### The mean nearest-neighbour distance, formation energy and transverse speed of sound of crystals of three elements

We report the calculated mean nearest-neighbour distance, formation energy and transverse speed of sound of 7 crystals of three elements. All values come from PET-OMat-S runs in UPET 0.3.1.

| crystal | structure | mean nearest-neighbour distance (Å) | formation energy (eV/atom) | transverse speed of sound (km/s) |
|---|---|---|---|---|
| HfTi2N | Cmmm | 2.1189 | -1.028 | 3.16 |
| VWN2 | Imm2 | 2.1257 | -0.822 | 4.28 |
| Hf3RuN4 | R-3m | 2.2161 | -1.276 | 3.42 |
| Si8PbC | R3m | 2.2589 | 0.361 | 2.67 |
| Ni2SiGe | P2_1/m | 2.3171 | -0.378 | 2.81 |
| HfWSi | P3m1 | 2.5479 | 0.043 | 2.03 |
| Al2Cu2Pt | R3m | 2.5826 | -0.263 | 2.24 |

With 0.361 eV/atom, Si8PbC shows the highest formation energy. Hf3RuN4 shows the lowest, with -1.276 eV/atom. In most cases, the transverse speed of sound is lower where the formation energy is higher.

VWN2 departs from this trend: its formation energy of -0.822 eV/atom exceeds the -1.028 eV/atom of HfTi2N, yet its transverse speed of sound of 4.28 km/s is higher than the 3.16 km/s of HfTi2N. The mean formation energy is -1.042 eV/atom among the 3 crystals that contain nitrogen and -0.059 eV/atom among the others.